The table lists the Young's modulus, electronic permittivity and static permittivity of 10 crystals that contain lithium, calculated with PBEsol in VASP 6.6.1.

| crystal | structure | Young's modulus (GPa) | electronic relative permittivity | static relative permittivity |
|---|---|---|---|---|
| LiIO3 | P6_3 | 67.55 | 4.08 | 8.9 |
| Na5Li3Te4 | P-43m | 26.99 | 4.57 | 8.6 |
| LiCSN | R3m | 13.03 | 2.59 | 4.1 |
| Li8SnO6 | P6_3cm | 108.36 | 3.25 | 9.2 |
| Li5AgSO2 | P4/mmm | 64.49 | 4.17 | 8.7 |
| LiC | Immm | 72.77 | 3.43 | 6.2 |
| LiSbF6 | Fm-3m | 41.97 | 1.92 | 5.0 |
| RbNaLi2O2 | Pmn2_1 | 39.64 | 3.13 | 8.4 |
| LiTaO3 | R-3 | 99.80 | 4.23 | 19.7 |
| Li3BiO4 | I-42m | 64.33 | 4.12 | 7.9 |

Of all entries, Li8SnO6 has the highest Young's modulus, at 108.36 GPa, and LiCSN the lowest, at 13.03 GPa. A tendency is seen for the Young's modulus to be higher where the static permittivity is higher. Against this tendency, the Young's modulus of Na5Li3Te4 (26.99 GPa) is lower than that of LiC (72.77 GPa), even though the static permittivity of Na5Li3Te4 (8.6) is higher than that of LiC (6.2). A mean Young's modulus of 74.03 GPa is obtained for the 6 crystals that contain oxygen, compared with 38.69 GPa for the others.